### Band gap and electron affinity of films that contain sulfur

Below are 12 films that contain sulfur with their band gap and electron affinity. All values were calculated with PBE using VASP.

| crystal | crystal structure | film | band gap (eV) | electron affinity (eV) |
|---|---|---|---|---|
| CaMgS2(10-10) | R-3m | 5.6 Å | 2.09 | 2.55 |
| PbS(001) | rock salt | 5.9 Å | 1.65 | 2.82 |
| Pb3SeS2(100) | Imm2 | 4.3 Å | 1.73 | 3.21 |
| SnS(010) | Pnma | 8.1 Å | 1.07 | 4.00 |
| Sn2PbS3(10-10) | P-3m1 | 3.6 Å | 0.58 | 4.02 |
| MgCdS2(11-20) | R-3m | 3.8 Å | 1.59 | 4.07 |
| CdHg2S3(11-20) | P3m1 | 4.2 Å | 1.47 | 4.26 |
| Ge4Se5S3(100) | C2 | 10.2 Å | 1.32 | 4.32 |
| ZnCdHgS3(010) | Cm | 8.1 Å | 1.44 | 4.47 |
| TiCu4S4(001) | I-42m | 10.7 Å | 0.91 | 4.65 |
| PdSeS(100) | Pca2_1 | 5.8 Å | 0.74 | 4.65 |
| Ag4GeCS6(010) | Cm | 11.8 Å | 0.73 | 4.73 |

The band gap and the electron affinity broadly run in opposite directions: crystals with a larger band gap generally have a smaller electron affinity. ZnCdHgS3(010) and Sn2PbS3(10-10) run against this: ZnCdHgS3(010) has the larger band gap (1.44 eV against 0.58 eV), yet its electron affinity is larger, 4.47 eV against 4.02 eV. The band gap of CaMgS2(10-10) is the largest in the table, at 2.09 eV, and that of Sn2PbS3(10-10) the smallest, at 0.58 eV.